Here are calculated band gap, mean nearest-neighbour distance and formation energy for 16 crystals that contain fluorine. The calculations were done with LDA in CP2K.

| crystal | structure | band gap (eV) | mean nearest-neighbour distance (Å) | formation energy (eV/atom) |
|---|---|---|---|---|
| La2SeCl2F2 | R-3m | 2.58 | 2.655 | -3.19 |
| BiF3 | Pnma | 4.88 | 2.378 | -2.50 |
| BiOF | Pbcm | 2.89 | 2.364 | -1.87 |
| Rb2HgF4 | I4/mmm | 1.60 | 2.342 | -2.32 |
| BiOF | R-3m | 2.69 | 2.330 | -1.86 |
| ZnCd2Br4F2 | Pmmm | 1.46 | 2.314 | -1.34 |
| Cs2ZrF6 | P-3m1 | 7.03 | 2.216 | -3.64 |
| Co2PF | R-3m | 0.00 | 2.195 | -0.65 |
| Sn2BrNF4 | Pmmm | 0.00 | 2.123 | -1.17 |
| InF3 | ReO3 type | 3.67 | 2.057 | -2.57 |
| Mg3HgF8 | Pmmm | 2.51 | 2.006 | -3.05 |
| NaVAgF6 | F-43m | 0.00 | 2.001 | -2.47 |
| Mg2MoN2F | P-6m2 | 0.00 | 1.999 | -1.33 |
| MnSb2F12 | P-1 | 0.64 | 1.934 | -2.28 |
| Al4N3F3 | C2 | 3.15 | 1.856 | -2.27 |
| Ni2NF | P-4m2 | 0.00 | 1.847 | -0.63 |

The formation energy hardly separates BiF3 (-2.50 eV/atom) from NaVAgF6 (-2.47 eV/atom). The band gap does: 4.88 eV against 0.00 eV. Where the formation energy is higher, the band gap is usually smaller. BiOF (R-3m) does not fit the trend. Compared with NaVAgF6, its formation energy is higher (-1.86 eV/atom against -2.47 eV/atom), while its band gap is larger (2.69 eV against 0.00 eV). Al4N3F3 and Mg3HgF8 likewise do not fit. Of the two, Al4N3F3 has the higher formation energy, -2.27 eV/atom as opposed to -3.05 eV/atom, yet I get a band gap of 3.15 eV for Al4N3F3, which is larger than the 2.51 eV of Mg3HgF8.